We calculate the density and mean nearest-neighbour distance of 7 crystals of three elements with PBEsol, running VASP 6.6.1, and collect the results in this table. The mean atomic mass column needs only the formula of each crystal, not a calculation.

| crystal | structure | density (g/cm³) | mean nearest-neighbour distance (Å) | mean atomic mass (u) |
|---|---|---|---|---|
| FePd3Pt4 | P-4m2 | 16.590 | 2.698 | 144.43 |
| Hf3NiSi4 | Pm | 9.290 | 2.467 | 88.31 |
| Hf5N5O2 | C2/m | 12.132 | 2.152 | 82.87 |
| RbLaSi4 | C222_1 | 4.024 | 2.656 | 56.12 |
| ZrRuN2 | P-3m1 | 8.496 | 2.184 | 55.08 |
| Ga3AlN4 | C2/m | 6.636 | 2.065 | 36.52 |
| TiB12C2 | R-3m | 2.934 | 1.667 | 13.44 |

FePd3Pt4 has the highest density in the table, at 16.590 g/cm³, and TiB12C2 has the lowest, at 2.934 g/cm³. Crystals with a higher mean atomic mass mostly have a higher density as well.

Compare Hf3NiSi4 with Hf5N5O2: Hf3NiSi4 has a higher mean atomic mass (88.31 u against 82.87 u), and still its density is lower (9.290 g/cm³ against 12.132 g/cm³). The atoms of Hf3NiSi4 occupy 15.79 Å³ each, compared with 11.34 Å³ for Hf5N5O2. This larger volume per atom outweighs the heavier atoms and makes Hf3NiSi4 the less dense of the two.